# Computed elastic constant C33, birefringence and bulk modulus of crystals of space group P-3m1

The following data cover 9 crystals of space group P-3m1. For each, the table gives the elastic constant C33, birefringence and bulk modulus, calculated with PBEsol in Quantum ESPRESSO.

\begin{tabular}{lrrr}
\hline
crystal & C33 (GPa) & birefringence, extraordinary less ordinary index & bulk modulus (GPa) \\
\hline
Li6NCl3 & 72 & -0.024 & 38.8 \\
Li6I3N & 55 & 0.018 & 29.3 \\
Rb3BrCl2 & 22 & -0.001 & 15.5 \\
Sr3SeS2 & 83 & -0.004 & 50.5 \\
SrCa2Te3 & 62 & 0.004 & 38.9 \\
ZnCd2F6 & 149 & 0.007 & 112.2 \\
CaBe2N2 & 426 & 0.141 & 165.2 \\
SrCa2As2 & 44 & 0.109 & 39.5 \\
Al2GaN3 & 617 & 0.003 & 253.4 \\
\hline
\end{tabular}

Broadly, the elastic constant C33 follows the bulk modulus: a higher bulk modulus mostly goes with a higher elastic constant C33. Compare SrCa2As2 with Li6NCl3: the bulk modulus of SrCa2As2 is higher (39.5 GPa against 38.8 GPa), while its elastic constant C33 is lower (44 GPa against 72 GPa). This runs against the tendency.